**The density, formation energy and mean nearest-neighbour distance of crystals of space group C2/m that contain tin**

The following table holds the density, formation energy and mean nearest-neighbour distance of 14 crystals of space group C2/m that contain tin. Each value was obtained from a PBE calculation in CP2K.

| crystal | density (g/cm³) | formation energy (eV/atom) | mean nearest-neighbour distance (Å) |
|---|---|---|---|
| Si2GeSnO8 | 5.4 | -1.91 | 1.8434 |
| Ca2SnPbO6 | 5.9 | -1.89 | 2.1654 |
| Ba2SnPbO6 | 7.2 | -1.86 | 2.2556 |
| Ga4SnO8 | 5.5 | -1.72 | 1.9194 |
| Ti2WSnS8 | 4.2 | -0.89 | 2.4339 |
| TiW2SnS8 | 5.1 | -0.69 | 2.4362 |
| Zr2HfSn3N8 | 7.1 | -0.59 | 2.1545 |
| SnPb5Se2S4 | 7.2 | -0.53 | 3.0039 |
| Sn4SeS3 | 5.2 | -0.41 | 2.9510 |
| Sn5SeS4 | 5.1 | -0.41 | 2.9313 |
| Ge4Sn3Se7 | 5.7 | -0.32 | 2.8578 |
| Ge4Sn3S7 | 4.6 | -0.30 | 2.7220 |
| Ge4Sn3Te7 | 6.1 | -0.17 | 3.0543 |
| Ge3Sn | 5.1 | 0.06 | 2.5501 |

At 0.06 eV/atom, the formation energy of Ge3Sn is the highest in the table. At the other end stands Si2GeSnO8, with -1.91 eV/atom. On the whole, the crystals with the higher formation energy are also those with the larger mean nearest-neighbour distance. One exception is Ge3Sn. Its formation energy of 0.06 eV/atom exceeds the -0.53 eV/atom of SnPb5Se2S4, but its mean nearest-neighbour distance (2.5501 Å) is smaller than that of SnPb5Se2S4 (3.0039 Å). The series Ge4Sn3S7 -0.30 eV/atom, Ge4Sn3Se7 -0.32 eV/atom, Ge4Sn3Te7 -0.17 eV/atom replaces one element by its heavier homologues. The formation energy shows no steady trend along it.

PBE tends to overestimate volumes slightly. It therefore tends to underestimate densities slightly.